Substitution energy, maximum gap near the Fermi level and change in volume per atom across point defects in crystals that contain sulfur

This table holds substitution energy, maximum gap near the Fermi level and change in volume per atom for 12 point defects in crystals that contain sulfur. The values come from PBE+D3(BJ) calculations in VASP.

| crystal | crystal structure | defect | substitution energy (eV) | max. gap near the Fermi level (eV) | change in volume (%) |
|---|---|---|---|---|---|
| Mo4SeS7 | P3m1 | In-doped, cell of 48 atoms | 5.34 | 0.416 | 1.233 |
| ZrSnSe3S | P3m1 | Br-doped, cell of 24 atoms | 0.04 | 0.283 | 0.891 |
| ZrHf2SeS5 | P3m1 | I-doped, cell of 36 atoms | 0.20 | 0.553 | 0.848 |
| ZrS2 | CdI2 type | Se-doped, cell of 27 atoms | 0.49 | 0.602 | 0.765 |
| GaInSeS | R3m | Sb-doped, cell of 28 atoms | 1.71 | 0.452 | 0.729 |
| PtSn2S6 | P-3m1 | Cl-doped, cell of 36 atoms | 0.77 | 0.698 | 0.497 |
| Mo2SeS3 | C2/m | W-doped, cell of 24 atoms | 0.22 | 0.723 | 0.119 |
| ZrHfSeS3 | Pm | Cl-doped, cell of 24 atoms | -0.27 | 0.735 | -0.011 |
| W2Mo2SeS7 | Cm | P-doped, cell of 24 atoms | 1.84 | 0.528 | -0.774 |
| Hg3TeS2 | C2 | As-doped, cell of 24 atoms | 1.15 | 0.465 | -1.219 |
| PtSnSe2S2 | P2/m | Al-doped, cell of 24 atoms | -0.89 | 0.345 | -1.293 |
| PtSnS4 | P3m1 | In-doped, cell of 36 atoms | 0.70 | 0.731 | -1.791 |

The highest substitution energy belongs to In-doped Mo4SeS7, the lowest to Al-doped PtSnSe2S2. The substitution energy does not follow the change in volume per atom in any clear way here.